Calculated distance to the site's neighbours and change in volume per atom of point defects in crystals that contain zirconium

This memo covers 7 point defects in crystals that contain zirconium. Their distance to the site's neighbours and change in volume per atom were calculated with MACE 0.3.16 using MACE-MPA-0, and the results are tabulated below.

```
crystal    crystal structure                                            defect  mean distance to neighbours (Å)  change in volume (%)
ZrNi5                  F-43m                                            20% Ag                           2.8829                   7.3
ZrTi4N5                 Immm                                            25% Bi                           2.4729                  15.2
ZrN                     Cmcm  25% C, −1.5% biaxial strain in the (11-20) plane                           2.2805                   0.9
ZrO2                  P2_1/c                        Nb-doped, cell of 24 atoms                           2.1290                  −1.8
Zr2TiGeO8                 Cm                                           12.5% N                           2.1266                  −1.7
BaZrO3      cubic perovskite                                            25% Ta                           2.0412                  −2.2
ZrH                 P4_2/mmc                                          6.25% Hf                           2.0163                  −0.2
```

The distance to the site's neighbours ranges from 2.0163 Å for ZrH with 6.25% Hf to 2.8829 Å for ZrNi5 with 20% Ag. There is a general tendency for the distance to the site's neighbours to be larger where the change in volume per atom is larger. ZrH with 6.25% Hf and Nb-doped ZrO2 are an exception: the change in volume per atom of ZrH with 6.25% Hf is larger (−0.2 % against −1.8 %), but its distance to the site's neighbours of 2.0163 Å is smaller than that of Nb-doped ZrO2 (2.1290 Å). Splitting the table, the 3 crystals that contain oxygen give a mean distance to the site's neighbours of 2.0989 Å and the others 2.4131 Å.